The table below lists the Fermi velocity and density of states at the Fermi level of 6 crystals of two elements, all calculated with r2SCAN in GPAW 26.7.0. The geometries were taken from an earlier relaxation with PBEsol.

```
crystal           mean Fermi velocity (×10⁵ m/s)  DOS at the Fermi level (states/eV per atom)
BaPb (Cmcm)                                4.047                                        0.316
CoSi (Pmmn)                                4.293                                        0.348
AlW3 (Fm-3m)                               4.616                                        0.797
VW (Cmmm)                                  4.996                                        0.902
CoSi (rock salt)                           5.229                                        0.617
NiSi2 (fluorite)                           6.660                                        0.270
```

In this table the Fermi velocity and the density of states at the Fermi level show no clear relation to each other. For the 3 crystals that contain silicon, the Fermi velocity averages 5.394 ×10⁵ m/s, whereas the other crystals come to 4.553 ×10⁵ m/s on average.